Listed here are 11 crystals that contain zinc with their formation energy, band gap and volume per atom. The values were calculated with rVV10, using VASP 6.6.1. The mean atomic mass is not a calculated result but follows directly from the formula.

```
crystal          formation energy (eV/atom)  band gap (eV)  volume per atom (Å³)  mean atomic mass (u)
Zn2SiGeSe6 (R3)                       -0.27           0.00                 23.22                  70.5
ZnSnS2 (P-6m2)                        -0.54           0.45                 27.94                  62.1
ZnSnO2 (P4/nmm)                       -1.33           1.28                 15.69                  54.0
ZnAl2P2I2 (R3m)                       -0.35           0.00                 27.59                  62.2
ZnPbO2 (P4mm)                         -1.20           1.49                 16.60                  76.1
ZnSnO2 (P4mm)                         -1.28           1.39                 17.35                  54.0
ZnSnS2 (Pm)                           -0.60           0.00                 25.93                  62.1
ZnCoS2 (P-4m2)                        -0.37           0.41                 19.10                  47.1
ZnS (P3m1)                            -0.92           1.77                 20.34                  48.7
ZnPbS2 (P-6m2)                        -0.52           0.29                 28.36                  84.2
ZnPbS2 (P3m1)                         -0.62           0.68                 26.81                  84.2
```

The band gap and the formation energy broadly move in opposite directions: where the former is larger, the latter is usually lower. The tendency does not hold for ZnCoS2 and ZnSnS2 (Pm). With a band gap of 0.41 eV, ZnCoS2 exceeds ZnSnS2 (Pm) (0.00 eV), while its formation energy of -0.37 eV/atom is higher than the -0.60 eV/atom of ZnSnS2 (Pm). Among the entries, 3 crystals contain oxygen. Their mean band gap is 1.39 eV, while that of the others is 0.45 eV.